**Crystals of three elements: formation energy, band gap on the k-point mesh and net spin moment per atom**

Here we compare 11 crystals of three elements. We calculate their formation energy, band gap on the k-point mesh and net spin moment per atom with PBE+U, using VASP 6.6.1. Zero stands for any gap under 0.1 eV. Unlike the other columns, the mean atomic mass is not a calculated result but follows from the formula.

```
crystal    structure  formation energy (eV/atom)  gap on the k-point mesh (eV)  mean atomic mass (u)  net moment per atom (μB)
Gd2Al3Pt6       R-3c                       -1.03                           0.0                142.36                      1.30
GdAu4B        P6/mmm                       -0.17                           0.0                159.32                      1.26
EuAl8Cu4      I4/mmm                       -0.27                           0.0                 47.85                      0.54
CsCr3F10       Fm-3m                       -2.61                           0.5                 34.21                      0.64
MnTl3F6          R-3                       -2.34                           0.7                 78.21                      0.40
CrBe2O4         Pbam                       -2.46                           1.1                 19.15                      0.00
Cr2CoO5         P2_1                       -1.74                           1.1                 30.37                      0.00
MgV2O5          Cmcm                       -2.64                           2.5                 25.77                      0.00
K5VO5           C2/c                       -1.92                           2.6                 29.68                      0.00
Cr2CoO4       spinel                       -2.13                           2.6                 32.42                      0.43
Gd3YO6           R-3                       -3.90                           4.0                 65.66                      0.00
```

The 6 crystals that contain oxygen have a mean net spin moment per atom of 0.07 μB, while the others average 0.83 μB. The band gap on the k-point mesh and the net spin moment per atom mostly move in opposite directions in this table. Compare Cr2CoO4 and CrBe2O4. The band gap on the k-point mesh of Cr2CoO4 is larger, 2.6 eV against 1.1 eV, but its net spin moment per atom is larger: 0.43 μB against 0.00 μB.